For 14 films with (11-20) faces, I computed the ionisation energy, electron affinity and minimum direct gap with GPAW 26.7.0 at the HSE06@PBE level, and the results are collected in the following table. The structures used here had previously been relaxed with PBE.

| crystal | crystal structure | film | ionisation energy (eV) | electron affinity (eV) | minimum direct gap (eV) |
|---|---|---|---|---|---|
| Li2WGeO6(11-20) | R-3 | 10.1 Å | 7.915 | 3.97 | 4.0 |
| AlBPN(11-20) | P3m1 | 4.8 Å | 5.956 | 3.63 | 2.5 |
| Ga2CS(11-20) | R3m | 3.5 Å | 5.965 | 3.63 | 2.7 |
| ZnCd2Te3(11-20) | P3m1 | 6.9 Å | 5.756 | 3.56 | 2.2 |
| Al2GaSb3(11-20) | P3m1 | 4.4 Å | 5.349 | 3.47 | 1.9 |
| MgSiN2(11-20) | R3m | 4.6 Å | 5.965 | 3.45 | 2.6 |
| MgZnSeS(11-20) | P3m1 | 12.1 Å | 6.732 | 3.44 | 3.3 |
| Mg2PCl(11-20) | P3m1 | 7.9 Å | 5.491 | 3.20 | 2.3 |
| SiGe(11-20) | P3m1 | 7.9 Å, H-capped | 4.990 | 3.17 | 1.8 |
| BaPbSeS(11-20) | R3m | 6.8 Å | 4.508 | 2.68 | 1.8 |
| BeTe(11-20) | wurtzite | 4.0 Å | 6.376 | 2.66 | 3.7 |
| AlBN2(11-20) | R3m | 7.2 Å | 5.763 | 2.39 | 3.5 |
| MgBe3O4(11-20) | P3m1 | 4.3 Å | 7.271 | 1.93 | 5.3 |
| Li4IN(11-20) | R-3m | 5.8 Å | 4.480 | 1.79 | 2.7 |

Where one crystal has a higher ionisation energy than another, its minimum direct gap is in most cases larger too. Compared with Li4IN(11-20), ZnCd2Te3(11-20) has a higher ionisation energy, 5.756 eV against 4.480 eV. Its minimum direct gap, however, is smaller: 2.2 eV for ZnCd2Te3(11-20) and 2.7 eV for Li4IN(11-20).